Below are 16 films with (001) faces with their density of states near the Fermi level and mean nearest-neighbour distance. All values were calculated in VASP 6.6.1 at the PBEsol level.

```
crystal       crystal structure                     film  DOS within 0.2 eV of the Fermi level (states/eV per atom)  mean nearest-neighbour distance (Å)
MgAg2(001)                 Cmcm                   11.9 Å                                                        0.3                                2.828
MoP4(001)                  C2/c                    8.1 Å                                                        0.4                                2.218
HfGa2(001)             I4_1/amd                   12.6 Å                                                        0.3                                2.768
AuSb2O6(001)                  –   7 Å, Sb at the surface                                                        0.3                                2.040
NiS(001)                      –   14 Å, S at the surface                                                        0.8                                2.201
Co(001)                     fcc                   14.0 Å                                                        1.2                                2.418
TiB(001)                   Pnma                    6.8 Å                                                        0.8                                2.001
VS(001)                    Pnma                    5.7 Å                                                        0.9                                2.291
Au(001)                     fcc                   22.4 Å                                                        0.3                                2.877
Co2Si(001)                 Pnma                    3.5 Å                                                        1.1                                2.282
NbWMo2(001)                   –  10 Å, Nb at the surface                                                        0.7                                2.644
TiN(001)              rock salt                    6.3 Å                                                        0.4                                2.042
MnS(001)              rock salt                   14.9 Å                                                        0.6                                2.445
TiC(001)              rock salt                   10.7 Å                                                        0.2                                2.110
TaNbW(001)                    –  14 Å, Nb at the surface                                                        0.7                                2.745
Hf3PCN(001)                   –   14 Å, P at the surface                                                        0.5                                2.242
```

Of all entries, Co(001) shows the highest density of states near the Fermi level (1.2 states/eV per atom) and TiC(001) the lowest (0.2 states/eV per atom). Plotted against the density of states near the Fermi level, the mean nearest-neighbour distance would show no clear pattern for these entries.